We calculated the Young's modulus, elastic constant C44 and elastic constant C33 of 9 crystals that contain cadmium with Stillinger-Weber, using LAMMPS. The results are collected in the table.

```
crystal              Young's modulus (GPa)  C44 (GPa)  C33 (GPa)
Zn3Cd2HgTe6 (P3m1)                   51.33      15.74       73.3
Cd4Hg2Te5Se (P3m1)                   50.06      17.23       74.5
Cd3HgTe3S (R3m)                      55.29      19.24       81.0
ZnCdHg2Te2S2 (P3m1)                  56.32      20.63       93.1
Zn2CdHgSe4 (P3m1)                    69.35      21.46       90.7
Cd3Te2S (P3m1)                       61.92      22.43       87.0
Cd6TeSe3S2 (P31m)                    79.69      29.45      102.1
Zn2Cd3Se2S3 (R3m)                    96.99      35.23      127.3
CdZnS2 (I-42d)                       88.10      38.73      107.5
```

- No crystal in the table exceeds the elastic constant C44 of CdZnS2, which is 38.73 GPa, and none falls below that of Zn3Cd2HgTe6, which is 15.74 GPa.
- If one sorts the crystals by elastic constant C44, the Young's modulus mostly increases along with it: a higher elastic constant C44 tends to come with a higher Young's modulus.
- One exception is Cd4Hg2Te5Se. Its elastic constant C44 is higher than that of Zn3Cd2HgTe6 (17.23 GPa against 15.74 GPa), and still its Young's modulus, at 50.06 GPa, is lower than that of Zn3Cd2HgTe6, at 51.33 GPa.
- The mean elastic constant C44 is 18.86 GPa for the 5 crystals that contain mercury and 31.46 GPa for all others.